**Calculated volume per atom and minimum direct gap for crystals that contain carbon**

We run r2SCAN calculations in VASP on 11 crystals that contain carbon and collect their volume per atom and minimum direct gap in the table below.

| crystal | volume per atom (Å³) | minimum direct gap (eV) |
|---|---|---|
| HfSiC2 (Pm) | 12.3 | 0.910 |
| Mg3TeC (Pm-3m) | 17.8 | 1.175 |
| YAl3C3 (P6_3/mmc) | 12.5 | 1.235 |
| Y3CCl5 (P-62m) | 23.5 | 1.332 |
| In4CO4 (Cmc2_1) | 18.6 | 1.457 |
| CuSeCN (P6_3mc) | 19.5 | 2.174 |
| Si7GeC8 (Cm) | 10.5 | 2.658 |
| Si5PbC6 (P31m) | 11.4 | 2.930 |
| SiC (P-6m2) | 10.9 | 3.202 |
| SiC (zinc blende) | 10.3 | 5.061 |
| CO2 (P4_32_12) | 7.5 | 7.535 |

If we compare any two crystals, the one with the larger minimum direct gap most often has the smaller volume per atom. One exception shows up with CuSeCN and HfSiC2: CuSeCN has the larger minimum direct gap (2.174 eV against 0.910 eV), and still its volume per atom is larger, 19.5 Å³ against 12.3 Å³. Y3CCl5 has the largest volume per atom in the table, 23.5 Å³, and CO2 has the smallest, 7.5 Å³. Among these crystals, 5 contain silicon. Their volume per atom averages 11.1 Å³, compared with 16.6 Å³ for the others.